Crystals of space group R3m that contain phosphorus: formation energy and volume per atom

We ran optB88-vdW calculations in SIESTA 5.4.2 for 9 crystals of space group R3m that contain phosphorus. The table shows the resulting formation energy and volume per atom. Note on the mass column: these values come from the formulas, not from the calculations.

```
crystal	formation energy (eV/atom)	volume per atom (Å³)	mean atomic mass (u)
In7Sb3P4	-0.1179	31.034	92.35
In5As3P2	-0.2169	28.576	86.08
Ga2In2As3P	-0.2773	26.343	78.10
AlIn4P5	-0.3073	25.732	64.11
Al7Sb3P4	-0.4635	25.066	48.43
GaBAsP	-0.1369	17.784	46.61
ScNbPS2	-1.4748	19.617	46.59
Al5As3P2	-0.6752	22.737	42.16
B7Sb3P4	0.0461	14.966	40.35
```

On the whole, the volume per atom is larger in crystals whose mean atomic mass is higher. An example against the trend: GaBAsP has a mean atomic mass of 46.61 u, Al5As3P2 one of 42.16 u. The volume per atom of GaBAsP is 17.784 Å³, which is smaller than 22.737 Å³ for Al5As3P2.